## Mean nearest-neighbour distance, minimum direct gap and effective hole mass computed for a set of crystals of four elements

Computed values of the mean nearest-neighbour distance, minimum direct gap and effective hole mass are given for 11 crystals of four elements. We used PBE within VASP 6.6.1.

| crystal | mean nearest-neighbour distance (Å) | minimum direct gap (eV) | hole mass (mₑ) |
|---|---|---|---|
| GaInBN3 (Cm) | 1.78 | 1.241 | 0.48 |
| ZnBeCdS3 (P3m1) | 2.26 | 1.752 | 0.51 |
| NaMn2InS4 (I-42m) | 2.45 | 1.849 | 1.75 |
| AlGaSnO5 (P2/m) | 1.91 | 2.060 | 3.85 |
| AlGaIn6S8 (Amm2) | 2.50 | 1.136 | 0.65 |
| Pb8Te3Se4S (P3m1) | 2.98 | 1.001 | 0.93 |
| LiTa2HO6 (R3) | 1.78 | 3.611 | 2.33 |
| ZnCd6Te6Se (Cm) | 2.76 | 0.543 | 0.14 |
| Mg2Hg3SeS4 (R3m) | 2.53 | 0.356 | 0.18 |
| Sc2Sn2Te4Se (Cm) | 2.88 | 0.928 | 0.24 |
| CsRbPtCl6 (F-43m) | 2.65 | 1.969 | 3.38 |

Crystals with a larger mean nearest-neighbour distance tend to have a smaller minimum direct gap. The trend is not strict. Pb8Te3Se4S and Mg2Hg3SeS4 run against this trend. Pb8Te3Se4S has the larger mean nearest-neighbour distance (2.98 Å against 2.53 Å). Yet its minimum direct gap is larger (1.001 eV against 0.356 eV).